### Results for point defects in crystals that contain zinc: change in volume per atom, distance to the site's neighbours and density of states near the Fermi level

The table lists change in volume per atom, distance to the site's neighbours and density of states near the Fermi level for 6 point defects in crystals that contain zinc, calculated with r2SCAN in VASP.

| crystal | crystal structure | defect | change in volume (%) | mean distance to neighbours (Å) | DOS within 0.4 eV of the Fermi level (states/eV per atom) |
|---|---|---|---|---|---|
| Y2ZnPt | P4/mmm | 25% Ga | −0.180 | 3.272 | 0.538 |
| LaZnHg2 | Heusler | In-doped, cell of 32 atoms | 0.986 | 3.217 | 0.413 |
| HfZn2 | cubic Laves | Au-doped, cell of 24 atoms | 0.992 | 2.626 | 0.842 |
| ScZnSi | P-6m2 | As-doped, cell of 36 atoms | 3.275 | 2.364 | 0.409 |
| LiZn3 | P6_3/mmc | 16.7% Ag | 3.509 | 2.730 | 0.257 |
| ZnCuO2 | R3m | 25% In | 4.883 | 2.063 | 0.463 |

Crystals with a larger distance to the site's neighbours tend to have a smaller change in volume per atom. Compare LiZn3 with 16.7% Ag with Au-doped HfZn2: the distance to the site's neighbours of LiZn3 with 16.7% Ag is larger at 2.730 Å (against 2.626 Å), but its change in volume per atom of 3.509 % is larger than the 0.992 % of Au-doped HfZn2. Of all entries, ZnCuO2 with 25% In shows the smallest distance to the site's neighbours, 2.063 Å, and Y2ZnPt with 25% Ga the largest distance to the site's neighbours, 3.272 Å.